Oxygen-doped crystals that contain carbon compared by substitution energy, change in volume per atom and distance to the site's neighbours

Here are 11 oxygen-doped crystals that contain carbon with their substitution energy, change in volume per atom and distance to the site's neighbours, all calculated with MACE-MPA-0 in MACE 0.3.16.

```
crystal  crystal structure                     defect  substitution energy (eV)  change in volume (%)  mean distance to neighbours (Å)
Zr6CN5                P2/m  O-doped, cell of 24 atoms                      -1.6                  0.26                            2.373
TaNbC2               P-6m2  O-doped, cell of 32 atoms                      -2.0                 -0.16                            2.218
Hf5C2N3               C2/m  O-doped, cell of 30 atoms                      -1.5                  0.20                            2.354
TaC                WC type  O-doped, cell of 36 atoms                      -2.2                  0.21                            2.315
Zr4C3N                R-3m  O-doped, cell of 32 atoms                      -1.8                  0.04                            2.402
HfTiC2                R-3m  O-doped, cell of 28 atoms                      -4.1                 -0.10                            2.322
SnC                   P3m1  O-doped, cell of 24 atoms                      -2.7                  1.40                            1.434
HfTiCN                P4mm  O-doped, cell of 32 atoms                      -1.9                  0.24                            2.263
Ti8C5                 R-3m  O-doped, cell of 52 atoms                      -3.9                 -0.19                            2.191
SiC                   P3m1  O-doped, cell of 70 atoms                      -1.2                  0.09                            2.033
ZrNb3C4               R-3m  O-doped, cell of 32 atoms                      -2.5                  0.21                            2.363
```

The substitution energy tells you little about the distance to the site's neighbours here. The two show no clear link in this table. The crystals that contain zirconium (3 of them) have a mean distance to the site's neighbours of 2.379 Å, the others one of 2.141 Å. O-doped Zr4C3N has the largest distance to the site's neighbours in the table, 2.402 Å, and O-doped SnC the smallest, 1.434 Å.